The table below lists the mean nearest-neighbour distance and density of 7 crystals that contain tin, calculated with PBE+D3 in SIESTA 5.4.2. No calculation is needed for the mean atomic mass, which is determined by the formula.

| crystal | mean atomic mass (u) | mean nearest-neighbour distance (Å) | density (g/cm³) |
|---|---|---|---|
| K2SnTe3 (Cmce) | 96.6 | 3.0671 | 4.37 |
| SnS2 (CdI2 type) | 60.9 | 2.6174 | 4.29 |
| SiGe5Sn2 (Aem2) | 78.6 | 2.5220 | 4.93 |
| Cu2SnS3 (Cc) | 57.0 | 2.3195 | 4.68 |
| Cd2SnO4 (Pbam) | 58.2 | 2.1684 | 7.37 |
| MgSnN2 (R3m) | 42.8 | 2.0750 | 4.84 |
| CdSnF6 (R-3) | 43.1 | 2.0559 | 4.83 |

In general, a larger mean nearest-neighbour distance goes with a higher mean atomic mass in this table, though not in every case. This does not hold for SnS2 and SiGe5Sn2. The mean nearest-neighbour distance of SnS2 is larger (2.6174 Å against 2.5220 Å), while its mean atomic mass is lower (60.9 u against 78.6 u). Of all entries, K2SnTe3 has the largest mean nearest-neighbour distance (3.0671 Å) and CdSnF6 the smallest (2.0559 Å).